Below are the density of states near the Fermi level, work function, surface energy and mean nearest-neighbour distance of 10 films that contain tantalum. None of these values is measured: each was calculated with r2SCAN, using VASP.

```
crystal         crystal structure    film  DOS within 0.2 eV of the Fermi level (states/eV per atom)  work function (eV)  surface energy (J/m²)  mean nearest-neighbour distance (Å)
Ta2WMo2(010)                 Fmmm   9.1 Å                                                      0.688                4.77                   2.85                                2.722
Ta2W2Mo(010)                   Cm   9.0 Å                                                      0.726                4.74                   3.08                                2.691
TiTaRu2(110)               P4/mmm   6.5 Å                                                      0.737                4.63                   2.48                                2.643
TaSiAs(100)                P4/nmm  10.4 Å                                                      0.413                4.50                   2.01                                2.575
TiTaC2(110)                P4/mmm   6.6 Å                                                      0.284                3.65                   1.68                                2.147
ScTaN2(11-20)            P6_3/mmc   7.6 Å                                                      0.313                3.56                   3.01                                2.096
TaMoCN(11-20)               P-6m2   5.8 Å                                                      0.461                3.86                   2.61                                2.045
Ta2NbCN2(010)                Amm2   4.6 Å                                                      0.909                4.45                   3.46                                2.001
TaSiC2(11-20)                 R3m   8.0 Å                                                      0.221                4.16                   1.97                                1.902
TaSi2C3(11-20)               P3m1   8.5 Å                                                      0.313                4.32                   1.18                                1.798
```

The surface energy ranges from 1.18 J/m² for TaSi2C3(11-20) to 3.46 J/m² for Ta2NbCN2(010). There is a general tendency for the surface energy to rise with the density of states near the Fermi level: a higher density of states near the Fermi level mostly goes with a higher surface energy.

The trend does not hold everywhere. Compare TiTaRu2(110) and ScTaN2(11-20), with a density of states near the Fermi level of 0.737 states/eV per atom and 0.313 states/eV per atom respectively. Although TiTaRu2(110) has the higher density of states near the Fermi level, its surface energy of 2.48 J/m² is lower than the 3.01 J/m² found for ScTaN2(11-20). Another pair that breaks the pattern is TaSi2C3(11-20) and TaSiC2(11-20). Although TaSi2C3(11-20) has the higher density of states near the Fermi level, at 0.313 states/eV per atom compared with 0.221 states/eV per atom, its surface energy of 1.18 J/m² is lower than that of TaSiC2(11-20), which is 1.97 J/m². For the 3 crystals that contain silicon, the mean surface energy comes to 1.72 J/m². For all other crystals it is 2.74 J/m².